Calculations with PBEsol in GPAW gave maximum atomic spin moment and formation energy for 7 crystals that contain iron. The table collects the results. Mean atomic masses come from the chemical formula alone.

```
crystal	max. spin moment of an atom (μB)	formation energy (eV/atom)	mean atomic mass (u)
Mn2FeCoNi12 (Pmmm)	3.1	-0.06	58.1
MnFe2Sn (P4/mmm)	2.8	0.09	71.3
Fe3S4 (Fd-3m)	1.5	-0.49	42.3
FeMoB (P-62m)	1.1	-0.44	54.2
Fe6Co4NiPt (C2/m)	2.6	0.01	68.7
FeNi2Pd (I4/mmm)	2.9	-0.03	69.9
MnFePt2 (P4/mmm)	3.2	-0.27	125.2
```

At 3.2 μB, MnFePt2 has the largest maximum atomic spin moment in the table. At the other end stands FeMoB, with 1.1 μB. The mean atomic mass and the maximum atomic spin moment tend to rise together in this table. One exception is MnFe2Sn. Its mean atomic mass of 71.3 u exceeds the 58.1 u of Mn2FeCoNi12. Its maximum atomic spin moment, 2.8 μB, is nevertheless smaller than the 3.1 μB of Mn2FeCoNi12. Split the table by whether the crystals contain manganese. The 3 that do have a mean maximum atomic spin moment of 3.0 μB. The others have a mean of 2.0 μB.